For 8 films that contain oxygen, the band gap and mean nearest-neighbour distance were calculated with r2SCAN using the unnamed plane-wave code, and the results are given below.

```
crystal,crystal structure,film,band gap (eV),mean nearest-neighbour distance (Å)
K2O(110),antifluorite,11.2 Å,1.42,2.682
Al2In2S5O(100),C2,4.5 Å,1.09,2.256
InBiO3(11-20),R3c,11.7 Å,2.76,2.122
In2O3(010),Pbcn,11.0 Å,0.75,2.111
CaSnO3(11-20),R-3,5.5 Å,2.82,2.054
SnO2(100),rutile,14.5 Å,2.10,2.038
TiNiO3(10-11),R-3,8.4 Å,1.57,1.856
SiGeO4(100),C2/m,13.1 Å,1.14,1.784
```

Of all entries, CaSnO3(11-20) has the largest band gap (2.82 eV) and In2O3(010) the smallest (0.75 eV). No clear connection between the mean nearest-neighbour distance and the band gap appears in these data. InBiO3(11-20) and In2O3(010) show that a similar mean nearest-neighbour distance need not mean a similar band gap. The mean nearest-neighbour distances are 2.122 Å and 2.111 Å, the band gaps 2.76 eV and 0.75 eV.